# Comparing density of states near the Fermi level, substitution energy, distance to the site's neighbours and maximum atomic spin moment across iron-doped crystals that contain selenium

The table lists the density of states near the Fermi level, substitution energy, distance to the site's neighbours and maximum atomic spin moment of 10 iron-doped crystals that contain selenium. We calculate all values with rev-vdW-DF2 in VASP 6.6.1.

| crystal | crystal structure | defect | DOS within 0.4 eV of the Fermi level (states/eV per atom) | substitution energy (eV) | mean distance to neighbours (Å) | max. spin moment of an atom (μB) |
|---|---|---|---|---|---|---|
| PtSe2 | CdI2 type | Fe-doped, cell of 27 atoms | 0.35 | 0.3 | 2.407 | 0.625 |
| NbMoSe3S | P3m1 | Fe-doped, cell of 36 atoms | 0.52 | 2.1 | 2.452 | 1.033 |
| Pt3TeSe2S3 | Cm | Fe-doped, cell of 27 atoms | 0.32 | 0.3 | 2.397 | 0.635 |
| TaWTeSe3 | P3m1 | Fe-doped, cell of 24 atoms | 0.49 | 1.1 | 2.563 | 1.513 |
| Pt3Te2Se4 | P3m1 | Fe-doped, cell of 36 atoms | 0.36 | 0.4 | 2.443 | 0.701 |
| NbMoSe4 | P-6m2 | Fe-doped, cell of 24 atoms | 0.55 | 2.1 | 2.465 | 1.416 |
| NbMoTe2Se2 | P3m1 | Fe-doped, cell of 24 atoms | 0.59 | 1.6 | 2.569 | 1.664 |
| Pt4Se5S3 | P3m1 | Fe-doped, cell of 36 atoms | 0.28 | 0.1 | 2.400 | 0.764 |
| NiTeSe | P3m1 | Fe-doped, cell of 27 atoms | 0.56 | 0.3 | 2.455 | 0.567 |
| TaPtSe4 | P-3m1 | Fe-doped, cell of 24 atoms | 0.49 | 0.2 | 2.400 | 1.413 |

- As a rule, the table shows a larger distance to the site's neighbours for crystals whose density of states near the Fermi level is higher.
- Compared with Fe-doped TaWTeSe3, Fe-doped NiTeSe goes against the trend. It has a higher density of states near the Fermi level, 0.56 states/eV per atom instead of 0.49 states/eV per atom, and still its distance to the site's neighbours of 2.455 Å is smaller than the 2.563 Å of Fe-doped TaWTeSe3.
- At 0.59 states/eV per atom, the density of states near the Fermi level of Fe-doped NbMoTe2Se2 is the highest density of states near the Fermi level in the table. The lowest density of states near the Fermi level belongs to Fe-doped Pt4Se5S3, with 0.28 states/eV per atom.
- If we split the table, the 5 crystals that contain platinum reach a mean density of states near the Fermi level of 0.36 states/eV per atom, and the rest reach 0.54 states/eV per atom.

The defect energies assume neutral defects and atoms exchanged with the pure elements.